# Debye temperature, maximum zone-centre phonon frequency without LO shift and volume per atom across a set of crystals of space group Pmmm

We calculated the Debye temperature, maximum zone-centre phonon frequency without LO shift and volume per atom of 17 crystals of space group Pmmm with MACE-MPA-0, using MACE. The results are shown in the table below.

| crystal | elastic Debye temperature (K) | max. phonon at Γ, no LO shift (cm⁻¹) | volume per atom (Å³) |
|---|---|---|---|
| Ti3MoN4 | 685.63 | 534.7 | 9.6 |
| ZrGeO4 | 600.66 | 829.2 | 11.7 |
| Sr2ScMnO5F | 586.24 | 672.2 | 12.9 |
| ScVAl2 | 481.79 | 296.8 | 16.6 |
| Zr2HfSiO8 | 481.27 | 856.3 | 11.9 |
| FeNi2 | 480.31 | 249.4 | 11.3 |
| Co3Cu | 469.29 | 242.3 | 11.2 |
| Mn5Fe3Co4 | 466.37 | 203.8 | 11.0 |
| MgZnCu2O4 | 444.81 | 458.1 | 9.7 |
| Co3Cu2Ru | 417.89 | 242.0 | 11.9 |
| Fe3Co3Pt2 | 374.82 | 213.7 | 12.7 |
| Fe2PdPt | 354.61 | 203.2 | 14.1 |
| TiAlCoPt | 352.15 | 340.1 | 13.9 |
| Fe2Ni2PdPt3 | 349.39 | 240.3 | 13.7 |
| Al6Cu5Rh | 348.41 | 332.8 | 13.2 |
| MnNiPdPt | 336.25 | 216.0 | 14.0 |
| TaRu2W | 299.95 | 181.8 | 15.6 |

Comparing any two crystals in the table, the one with the higher Debye temperature will usually have the higher maximum zone-centre phonon frequency without LO shift too. This is a general pattern rather than a rule without exceptions. One exception is given by Mn5Fe3Co4 and Al6Cu5Rh, with values of Debye temperature of 466.37 K and 348.41 K and values of maximum zone-centre phonon frequency without LO shift of 203.8 cm⁻¹ and 332.8 cm⁻¹. Here the crystal with the higher Debye temperature, Mn5Fe3Co4, has the lower maximum zone-centre phonon frequency without LO shift. Let us look at one more case that does not follow the pattern. For Co3Cu the Debye temperature is 469.29 K and for TiAlCoPt it is 352.15 K, so Co3Cu has the higher Debye temperature. Even so, its maximum zone-centre phonon frequency without LO shift of 242.3 cm⁻¹ is lower than the value of 340.1 cm⁻¹ for TiAlCoPt. Zr2HfSiO8 and FeNi2 have nearly the same Debye temperature, 481.27 K and 480.31 K, but their maximum zone-centre phonon frequency without LO shift differs clearly: 856.3 cm⁻¹ against 249.4 cm⁻¹. Among these crystals, the maximum zone-centre phonon frequency without LO shift is highest for Zr2HfSiO8, where it reaches 856.3 cm⁻¹. It is lowest for TaRu2W, at 181.8 cm⁻¹.